### Calculated Debye temperature, maximum zone-centre phonon frequency without LO shift and lattice parameter a for crystals of space group Pmn2_1 that contain carbon

The following 7 crystals of space group Pmn2_1 that contain carbon were calculated with PET-OMAD-S in UPET. The table gives their Debye temperature, maximum zone-centre phonon frequency without LO shift and lattice parameter a.

| crystal | elastic Debye temperature (K) | max. phonon at Γ, no LO shift (cm⁻¹) | a (Å) |
|---|---|---|---|
| GePb2C | 191.93 | 469 | 3.94 |
| Ge7C | 343.41 | 545 | 3.80 |
| GeSn2C | 299.59 | 547 | 3.81 |
| Ge3C | 414.98 | 620 | 3.52 |
| NbWC | 456.06 | 673 | 3.03 |
| WMoC | 463.11 | 684 | 2.99 |
| VWC | 505.68 | 720 | 2.94 |

At 505.68 K, the Debye temperature of VWC is the highest in the set. The Debye temperature of GePb2C, 191.93 K, is the lowest. Without exception, a higher rank in Debye temperature corresponds to a lower rank in lattice parameter a. Averaged over the 4 crystals that contain germanium, the Debye temperature is 312.48 K. For the rest of the table the mean is 474.95 K.